Films with (11-20) faces: calculated electron affinity and ionisation energy

The electron affinity and ionisation energy of 10 films with (11-20) faces are listed in the table below. All values were calculated at the PBE level with Quantum ESPRESSO.

```json
[
  {"crystal": "ZnS(11-20)", "crystal structure": "P6_3mc", "film": "9.6 Å", "electron affinity (eV)": 3.7, "ionisation energy (eV)": 6.15},
  {"crystal": "SiGe3(11-20)", "crystal structure": "P3m1", "film": "6.0 Å, H-capped", "electron affinity (eV)": 3.1, "ionisation energy (eV)": 5.05},
  {"crystal": "Ga2AsP(11-20)", "crystal structure": "–", "film": "8 Å, As at the surface", "electron affinity (eV)": 3.7, "ionisation energy (eV)": 5.29},
  {"crystal": "Ga3SbAs2(11-20)", "crystal structure": "P3m1", "film": "8.4 Å", "electron affinity (eV)": 3.9, "ionisation energy (eV)": 4.79},
  {"crystal": "SiGe(11-20)", "crystal structure": "R-3m", "film": "9.9 Å, H-capped", "electron affinity (eV)": 3.6, "ionisation energy (eV)": 4.58},
  {"crystal": "InCuO2(11-20)", "crystal structure": "R-3m", "film": "8.4 Å", "electron affinity (eV)": 4.4, "ionisation energy (eV)": 4.57},
  {"crystal": "ZnSiN2(11-20)", "crystal structure": "R-3m", "film": "8.5 Å", "electron affinity (eV)": 4.1, "ionisation energy (eV)": 5.35},
  {"crystal": "SiC2(11-20)", "crystal structure": "P3m1", "film": "8.8 Å", "electron affinity (eV)": 4.8, "ionisation energy (eV)": 4.92},
  {"crystal": "AlGaAg2O4(11-20)", "crystal structure": "P-3m1", "film": "4.5 Å", "electron affinity (eV)": 4.2, "ionisation energy (eV)": 5.40},
  {"crystal": "Al2GaInN4(11-20)", "crystal structure": "P3m1", "film": "6.5 Å", "electron affinity (eV)": 4.2, "ionisation energy (eV)": 5.50}
]
```

Among the crystals considered, ZnS(11-20) has the highest ionisation energy, at 6.15 eV, while the lowest ionisation energy, 4.57 eV, is obtained for InCuO2(11-20). Within this set, the ionisation energy and the electron affinity appear to be unrelated. A similar ionisation energy does not imply a similar electron affinity, as shown by SiGe(11-20) (4.58 eV, 3.6 eV) and InCuO2(11-20) (4.57 eV, 4.4 eV).